For 9 crystals that contain calcium, the formation energy and mean nearest-neighbour distance were calculated in VASP 6.6.1 at the PBE level and are listed in the table.

| crystal | structure | formation energy (eV/atom) | mean nearest-neighbour distance (Å) |
|---|---|---|---|
| Ca3ZrSn2O9 | Cmmm | -2.449 | 2.15 |
| SrCaHf2O6 | Cmmm | -3.368 | 2.18 |
| CaZrNi10 | P6/mmm | -0.199 | 2.47 |
| Ca3LaSi8 | P-4m2 | -0.441 | 2.57 |
| CaAlCuAs2 | Pmmm | -0.155 | 2.65 |
| Ca3SiGe5 | R3 | -0.443 | 2.69 |
| CaZn10Cd | P6/mmm | -0.052 | 2.71 |
| BaCaLiMgZn2 | Pm | -0.118 | 3.06 |
| CaMg | Cmmm | -0.055 | 3.29 |

At the two ends of the formation energy range are CaZn10Cd, with -0.052 eV/atom, and SrCaHf2O6, with -3.368 eV/atom. Sorting by formation energy roughly sorts by mean nearest-neighbour distance too: a higher formation energy mostly goes with a larger mean nearest-neighbour distance. CaZrNi10 and Ca3SiGe5 break the pattern. CaZrNi10 has the higher formation energy, -0.199 eV/atom to -0.443 eV/atom, but its mean nearest-neighbour distance is smaller, 2.47 Å to 2.69 Å.